Using UPET with PET-OMAD-S, mean nearest-neighbour distance and surface energy were calculated for 11 films with (11-20) faces that contain silver. The table gives the results.

```
crystal            crystal structure   film  mean nearest-neighbour distance (Å)  surface energy (J/m²)
AlAg(11-20)                     R-3m  8.8 Å                               2.7058                    1.2
InAg2Au(11-20)                  P3m1  4.5 Å                               2.7353                    0.9
Cu2AgSn(11-20)                 P-6m2  4.1 Å                               2.5003                    1.0
CuAgBr2(11-20)                   R3m  6.1 Å                               2.4325                    0.0
AlAgTe2(11-20)                  R-3m  6.1 Å                               2.7500                    0.6
AgAu2Sn(11-20)                 P-6m2  6.2 Å                               2.7253                    0.8
Li4Ag2PbBi(11-20)                R3m  7.1 Å                               2.7240                    0.5
Zn3CuAg(11-20)                  P3m1  8.5 Å                               2.4884                    1.0
Cu2Ag(11-20)                   P-3m1  4.0 Å                               2.4723                    1.5
BaAgBi(11-20)               P6_3/mmc  4.9 Å                               2.9382                    0.6
ScAgS2(11-20)                    R3m  5.5 Å                               2.4222                    0.6
```

Between CuAgBr2(11-20) (0.0 J/m²) and Cu2Ag(11-20) (1.5 J/m²) lies the whole spread of surface energy in this table. Plotted against each other, surface energy and mean nearest-neighbour distance show no clear pattern for these crystals.